Substitution energy and density of states near the Fermi level for a set of tin-doped crystals

Listed here are 12 tin-doped crystals together with their substitution energy and density of states near the Fermi level, each obtained from an r2SCAN calculation in the unnamed code.

| crystal | crystal structure | defect | substitution energy (eV) | DOS within 0.4 eV of the Fermi level (states/eV per atom) |
|---|---|---|---|---|
| Ti3AlC | Pm-3m | Sn-doped, cell of 35 atoms | -0.009 | 0.69 |
| La2GaIn | P4/mmm | Sn-doped, cell of 32 atoms | -0.241 | 0.59 |
| FeSi | CsCl type | Sn-doped, cell of 32 atoms | 3.322 | 0.51 |
| Ga3In5Ir4 | P-43m | Sn-doped, cell of 24 atoms | 0.055 | 0.44 |
| InTe | rock salt | Sn-doped, cell of 32 atoms | 0.380 | 0.43 |
| Ti2AlN | P6_3/mmc | Sn-doped, cell of 32 atoms | 4.419 | 0.42 |
| Hf4CN2 | I-4m2 | Sn-doped, cell of 35 atoms | 3.876 | 0.40 |
| Ga2Mo2C | P6_3/mmc | Sn-doped, cell of 40 atoms | 0.316 | 0.40 |
| AlNi | CsCl type | Sn-doped, cell of 32 atoms | 3.769 | 0.36 |
| WMo3N4 | Cm | Sn-doped, cell of 32 atoms | 4.150 | 0.35 |
| Ti2CN | P4/mmm | Sn-doped, cell of 32 atoms | 6.394 | 0.28 |
| BiAsSe | Pnma | Sn-doped, cell of 24 atoms | 0.442 | 0.17 |

Of all entries, Sn-doped BiAsSe has the lowest density of states near the Fermi level at 0.17 states/eV per atom, and Sn-doped Ti3AlC the highest at 0.69 states/eV per atom. Where the substitution energy is higher, the density of states near the Fermi level is mostly lower. Not every pair follows the pattern. For Sn-doped Ti2AlN and Sn-doped BiAsSe, the substitution energies are 4.419 eV and 0.442 eV, so Sn-doped Ti2AlN has the higher substitution energy, yet the densities of states near the Fermi level are 0.42 states/eV per atom and 0.17 states/eV per atom, and the density of states near the Fermi level of Sn-doped Ti2AlN is the higher one.

All defects here are neutral. Their energies refer to atoms exchanged with the pure elements.